Below are 7 crystals that contain sulfur with their density and volume per atom. We computed them with PBE+D3(BJ), using VASP 6.6.1. The mean atomic mass is not a calculated result. It follows from the formula.

| crystal | structure | density (g/cm³) | volume per atom (Å³) | mean atomic mass (u) |
|---|---|---|---|---|
| ZrTaW2Se6S2 | Pm | 7.9 | 20.59 | 98.1 |
| ReW3Se6S2 | Pm | 9.2 | 19.21 | 106.3 |
| VWSe2S2 | P-6m2 | 6.9 | 18.27 | 76.1 |
| TaSn4SeS9 | P3m1 | 5.2 | 21.96 | 68.2 |
| Bi4Se5S | C2/m | 7.6 | 27.71 | 126.3 |
| Ta2ReMoS8 | Cm | 7.1 | 17.62 | 75.0 |
| ZrS2 | Pa-3 | 4.2 | 20.67 | 51.8 |

In density, ZrS2 sits at the bottom with 4.2 g/cm³. ReW3Se6S2 sits at the top with 9.2 g/cm³. Where the density is higher, the mean atomic mass is usually higher too.

The trend fails for ZrTaW2Se6S2 and Bi4Se5S. ZrTaW2Se6S2 has the higher density of the two, 7.9 g/cm³ against 7.6 g/cm³. Still, its mean atomic mass is lower, at 98.1 u against 126.3 u. Although its atoms are heavier, Bi4Se5S is less dense than ZrTaW2Se6S2. Its volume per atom is 27.71 Å³, against 20.59 Å³ for ZrTaW2Se6S2. Since density is mass per atom over volume per atom, this explains it. The mean density is 8.0 g/cm³ for the 3 crystals that contain tungsten and 6.0 g/cm³ for the rest.

Calculations like these cannot tell whether each crystal can be made. Some of them exist only on paper.